## Crystals of the CsCl type compared by lattice parameter a and shear modulus

Calculated values only: lattice parameter a and shear modulus of 9 crystals of the CsCl type, obtained with the unnamed code at the PBEsol level.

| crystal | a (Å) | shear modulus (GPa) |
|---|---|---|
| RuSi | 2.9096 | 123.58 |
| AlFe | 2.8453 | 108.85 |
| BePd | 2.7977 | 71.92 |
| FeSn | 3.0837 | 50.37 |
| TaCu | 3.0819 | 42.25 |
| YAu | 3.5496 | 32.37 |
| MgAu | 3.2574 | 31.97 |
| HfCu | 3.1959 | 28.04 |
| SrCd | 3.9764 | 17.77 |

At 3.9764 Å, the lattice parameter a of SrCd is the largest in the set, while BePd sits at the bottom with 2.7977 Å. Sorting by lattice parameter a puts the crystals roughly, but not strictly, in order of falling shear modulus. Not every pair fits. RuSi has 2.9096 Å for the lattice parameter a and BePd has 2.7977 Å, but the shear modulus of RuSi (123.58 GPa) is higher than that of BePd (71.92 GPa). A further exception: YAu has the larger lattice parameter a (3.5496 Å against 3.1959 Å for HfCu), but its shear modulus (32.37 GPa) is higher than the 28.04 GPa of HfCu.